# Films that contain manganese: density of states near the Fermi level and net spin moment per atom

The following table collects calculated density of states near the Fermi level and net spin moment per atom for 7 films that contain manganese. We obtain them with r2SCAN+rVV10 in the unnamed plane-wave code. PBEsol provides the relaxed crystal structures that these calculations start from.

```
crystal       crystal structure    film  DOS within 0.2 eV of the Fermi level (states/eV per atom)  net moment per atom (μB)
LaMnSi2(001)               Cmcm  10.0 Å                                                      0.439                       0.7
MnCo2Si(110)            Heusler   3.9 Å                                                      0.732                       1.5
MgMnGe(100)              P4/nmm   3.8 Å                                                      0.593                       1.2
ZrMn2(10-10)           P6_3/mmc   4.2 Å                                                      0.797                       1.7
MnPt3(111)           Cu3Au type   6.7 Å                                                      0.811                       1.2
Mn3Sn(0001)            P6_3/mmc   6.4 Å                                                      0.897                       2.4
LaMnAs(100)              P4/nmm   6.0 Å                                                      0.727                       0.7
```

Crystals with a larger net spin moment per atom mostly have a higher density of states near the Fermi level as well. The tendency does not hold for MnCo2Si(110) and MnPt3(111). Although MnCo2Si(110) has a larger net spin moment per atom (1.5 μB against 1.2 μB), its density of states near the Fermi level is lower than that of MnPt3(111) (0.732 states/eV per atom against 0.811 states/eV per atom). The density of states near the Fermi level ranges from 0.439 states/eV per atom for LaMnSi2(001) to 0.897 states/eV per atom for Mn3Sn(0001).